# Computed elastic constant C33, elastic constant C13, elastic constant C11 and transverse speed of sound across crystals that contain titanium

For 14 crystals that contain titanium, we calculated the elastic constant C33, elastic constant C13, elastic constant C11 and transverse speed of sound with MACE-MPA-0 as implemented in MACE.

| crystal | structure | C33 (GPa) | C13 (GPa) | C11 (GPa) | transverse speed of sound (km/s) |
|---|---|---|---|---|---|
| Ti3Nb2C2N3 | R3m | 430.10 | 208 | 511.3 | 4.985 |
| TiCr2WC2 | P4mm | 500.55 | 143 | 476.7 | 3.953 |
| Ti3Nb3C2N4 | P3m1 | 386.33 | 206 | 461.1 | 4.544 |
| Ti3Ru2 | I4/mmm | 365.57 | 109 | 370.9 | 3.412 |
| TiNb2Ru3 | P4/mmm | 321.98 | 166 | 340.4 | 2.606 |
| TiCo3Ru3Mo | P4mm | 313.35 | 192 | 318.2 | 3.178 |
| TiWSi4 | P4/nmm | 421.82 | 94 | 295.4 | 4.244 |
| Ti4CrAlN2 | P-6m2 | 276.87 | 77 | 287.8 | 4.375 |
| TiMn2SnO6 | R3 | 213.48 | 108 | 279.8 | 3.524 |
| TiO2 | P4_2/mnm | 436.88 | 139 | 248.0 | 5.003 |
| Ti3V3Si2Ge | P-62m | 212.35 | 102 | 237.5 | 3.845 |
| Ti3Ni3SiGe2 | P-6 | 245.35 | 133 | 221.1 | 3.344 |
| TiCu2AgMo | I4mm | 151.22 | 111 | 195.2 | 2.138 |
| Zr6TiTe2 | P-62m | 144.34 | 88 | 152.9 | 2.384 |

Crystals with a higher transverse speed of sound tend to have a higher elastic constant C33 as well. Ti3V3Si2Ge and TiNb2Ru3 run against this tendency. Ti3V3Si2Ge has the higher transverse speed of sound of the two (3.845 km/s against 2.606 km/s), yet its elastic constant C33 is lower (212.35 GPa against 321.98 GPa). The mean transverse speed of sound is 4.635 km/s among the 3 crystals that contain nitrogen and 3.421 km/s among the others.

The calculations say nothing about whether each of these crystals can be made. Several exist only on paper.